For 7 tungsten interstitials, the density of states near the Fermi level and defect formation energy were calculated with PBEsol using VASP 6.6.1, and the results are collected in the table below.

```
crystal	crystal structure	defect	DOS within 0.4 eV of the Fermi level (states/eV per atom)	defect formation energy (eV)
W	bcc	W interstitial, cell of 33 atoms	0.56	12.852
WP	WC type	W interstitial, cell of 37 atoms	0.44	8.663
W2C	Pbcn	W interstitial, cell of 25 atoms	0.45	7.932
WMoC	P3m1	W interstitial, cell of 28 atoms	0.49	6.939
WSi4C5	R3m	W interstitial, cell of 41 atoms	0.17	4.376
Hf3Al2WC2	P3m1	W interstitial, cell of 33 atoms	0.42	2.204
CoWSi4	P4/mmm	W interstitial, cell of 25 atoms	0.38	0.804
```

Crystals with a higher density of states near the Fermi level tend, on the whole, to have a higher defect formation energy as well. One departure from the trend involves the W interstitial in WMoC and the W interstitial in WP. The density of states near the Fermi level is 0.49 states/eV per atom for the W interstitial in WMoC and 0.44 states/eV per atom for the W interstitial in WP, whereas the defect formation energy is 6.939 eV and 8.663 eV respectively, so the defect formation energy of the W interstitial in WMoC is lower despite its higher density of states near the Fermi level. At 12.852 eV, the defect formation energy of the W interstitial in W exceeds that of every other entry, and at 0.804 eV, the defect formation energy of the W interstitial in CoWSi4 is below all the rest. All defects are taken as neutral, with energies referred to exchange of atoms with the pure elements.